Band gap on the k-point mesh and net spin moment per atom, computed for crystals that contain chromium

The following table gives band gap on the k-point mesh and net spin moment per atom for 9 crystals that contain chromium, as calculated by VASP at the r2SCAN level. All structures had been relaxed beforehand using PBE+U. A gap below 0.1 eV counts as zero. The mean atomic mass listed for each crystal follows directly from its formula.

```
crystal       structure  mean atomic mass (u)  gap on the k-point mesh (eV)  net moment per atom (μB)
CrBiO3             Pnma                    62                           2.1                       0.0
LiCr11O17           R3m                    29                           0.0                       1.1
BaY2Cr2O7          C2/m                    44                           2.4                       0.0
Cs6Cr2O7         P2_1/c                    68                           1.6                       0.0
LiCrGeO4           Pnma                    28                           2.2                       0.4
Sr5Cr3Ni2O14       C2/m                    39                           0.1                       0.2
CrFe2O4            Imma                    33                           0.0                       0.5
LiCr2BiO6          Cmm2                    42                           0.0                       0.4
Cr2IrO6        P4_2/mnm                    44                           0.0                       0.3
```

Crystals with a larger net spin moment per atom tend to have a lower mean atomic mass. CrFe2O4 and LiCrGeO4 do not follow this tendency. The net spin moment per atom of CrFe2O4 is larger (0.5 μB vs. 0.4 μB), yet its mean atomic mass is higher than that of LiCrGeO4 (33 u vs. 28 u). For the 3 entries that contain lithium, the mean net spin moment per atom is 0.6 μB. It is 0.2 μB for all other entries.